In this section we look at 17 crystals that contain oxygen, whose effective hole mass and band gap were calculated with optB88-vdW in CP2K 2026.2 and are given in the table below. The geometries entering these calculations come from a prior relaxation with r2SCAN.

\begin{tabular}{lrr}
\hline
crystal & hole mass (mₑ) & band gap (eV) \\
\hline
Ta2O5 (C2/c) & 3.5 & 3.17 \\
ScGaSiGeO7 (P1) & 3.0 & 3.99 \\
Ba3SrTa2O9 (P6\_3/mmc) & 2.4 & 3.93 \\
Ti4Pb2O9F2 (C2/m) & 2.1 & 2.32 \\
GeC3O8 (C2) & 2.1 & 4.45 \\
Li2MoGeO6 (R-3) & 2.0 & 2.42 \\
Zr3HfO8 (Cmmm) & 1.9 & 3.65 \\
HfSnO4 (P-42\_1m) & 1.8 & 2.77 \\
HfSn3O8 (Cmmm) & 1.7 & 1.96 \\
SnSiO4 (P-42\_1m) & 1.6 & 2.25 \\
GeSnO4 (P-42\_1m) & 1.5 & 1.18 \\
LaSn2BiO6 (R-3) & 1.5 & 1.08 \\
TiSi3O8 (P3m1) & 1.5 & 4.18 \\
Mg4Zn3O7 (R-3m) & 1.3 & 2.07 \\
CdSnO2 (P2\_1/m) & 0.9 & 0.60 \\
BaCu2O2 (I4\_1/amd) & 0.9 & 1.30 \\
SrCu2O2 (I4\_1/amd) & 0.7 & 1.91 \\
\hline
\end{tabular}

The band gap ranges from 0.60 eV for CdSnO2 up to 4.45 eV for GeC3O8. In most cases, a crystal with a larger band gap also has a larger effective hole mass, though this should be read as a tendency rather than a strict rule. The tendency does not hold for TiSi3O8 and Ti4Pb2O9F2. With a larger band gap (4.18 eV against 2.32 eV), TiSi3O8 still has a smaller effective hole mass (1.5 mₑ against 2.1 mₑ). A further exception appears when we compare GeC3O8 with Ta2O5. Although GeC3O8 has a larger band gap than Ta2O5, 4.45 eV as opposed to 3.17 eV, its effective hole mass is smaller, at 2.1 mₑ compared with 3.5 mₑ. The 6 crystals that contain tin have a mean band gap of 1.64 eV, while the remaining ones average 3.04 eV.